## Calculated density and mean nearest-neighbour distance, crystals of space group I4mm

Calculations with PET-MAD-S 1.6 in UPET gave the density and mean nearest-neighbour distance of 10 crystals of space group I4mm, which are listed in the table. The mean atomic mass was worked out from the formula and was not part of the computed results.

```
crystal     density (g/cm³)  mean atomic mass (u)  mean nearest-neighbour distance (Å)
Zr3Hf4C3N4            10.48                    77                                2.280
ZrHfNbN3               9.66                    67                                2.214
Ni6SbTe2               8.86                    81                                2.534
CdSnPbSe3              6.93                   113                                2.792
GaIn2SbAs2             6.71                    95                                2.722
AlGaInN3               6.45                    42                                1.998
AlGaInAs3              5.58                    73                                2.543
TaVO5                  4.38                    45                                1.796
ZrWO5                  4.35                    51                                1.864
AlGaInP3               4.35                    51                                2.443
```

CdSnPbSe3 came out with the largest mean nearest-neighbour distance (2.792 Å), while TaVO5 had the smallest (1.796 Å). In most pairs of crystals, the one with the higher mean atomic mass also had the larger mean nearest-neighbour distance.

Not every pair followed it. ZrHfNbN3 had a higher mean atomic mass than AlGaInP3 (67 u against 51 u), but a mean nearest-neighbour distance of 2.214 Å, which was smaller than the 2.443 Å of AlGaInP3. The series AlGaInN3 1.998 Å, AlGaInP3 2.443 Å, AlGaInAs3 2.543 Å differed in only one element, taken from successive rows of one group, and its mean nearest-neighbour distance increased step by step.

Some of the crystals listed here exist only on paper. The calculations did not establish whether each of them can be made.